Crystals of space group R3m compared by minimum direct gaps

This table covers 10 crystals of space group R3m. Its columns hold the minimum direct gaps, which we obtain from LDA calculations in FLEUR MaX-R8.1. Before these calculations, we relax the crystal structures with PBE+D3(BJ). Unlike the other columns, the mean atomic mass is not a calculated result but follows from the formula.

| crystal | minimum direct gap (eV) | mean atomic mass (u) |
|---|---|---|
| AlBPN | 1.67 | 20.7 |
| LiYH2F2 | 3.21 | 22.6 |
| Al2SeS | 2.22 | 41.2 |
| CeZrS2O2 | 1.12 | 54.6 |
| In2BrN | 0.55 | 80.9 |
| LuAgPF | 0.61 | 83.2 |
| BiSbS3 | 0.27 | 85.4 |
| GaInSe2 | 0.15 | 85.6 |
| Bi2TeSeO | 1.09 | 128.1 |
| Bi2TeSeS | 0.21 | 131.3 |

On the whole, the crystals with the larger minimum direct gap have the lower mean atomic mass. The tendency fails for Bi2TeSeO against In2BrN: the minimum direct gap of Bi2TeSeO is larger (1.09 eV versus 0.55 eV), and still its mean atomic mass is higher (128.1 u versus 80.9 u). The minimum direct gap ranges from 0.15 eV for GaInSe2 to 3.21 eV for LiYH2F2.